Below are band gap and mean nearest-neighbour distance for 10 crystals of space group P4mm. They come from calculations with HSE06, carried out in VASP 6.6.1.

```
crystal      band gap (eV)  mean nearest-neighbour distance (Å)
LiNbO3                3.49                                 1.91
NaNbO3                3.14                                 2.02
RbNbO3                3.10                                 2.08
CsNbO3                3.06                                 2.11
KNbO3                 2.95                                 2.08
Sr2Cu2SeSF2           2.60                                 2.46
TiSnO3                2.23                                 1.94
Sr2Cu2SeOF2           1.69                                 2.39
Sc2AlInN4             1.28                                 2.12
BaTiS3                0.42                                 2.52
```

The mean nearest-neighbour distance is largest for BaTiS3, with 2.52 Å, and smallest for LiNbO3, with 1.91 Å. Broadly, a larger mean nearest-neighbour distance comes with a smaller band gap in this table, although the pattern is not strict.

For CsNbO3 and TiSnO3 the order is different: CsNbO3 has the larger mean nearest-neighbour distance (2.11 Å versus 1.94 Å), while its band gap (3.06 eV) is larger than that of TiSnO3 (2.23 eV). CsNbO3 and Sc2AlInN4 have nearly the same mean nearest-neighbour distance (2.11 Å and 2.12 Å), but their band gaps differ clearly, 3.06 eV against 1.28 eV.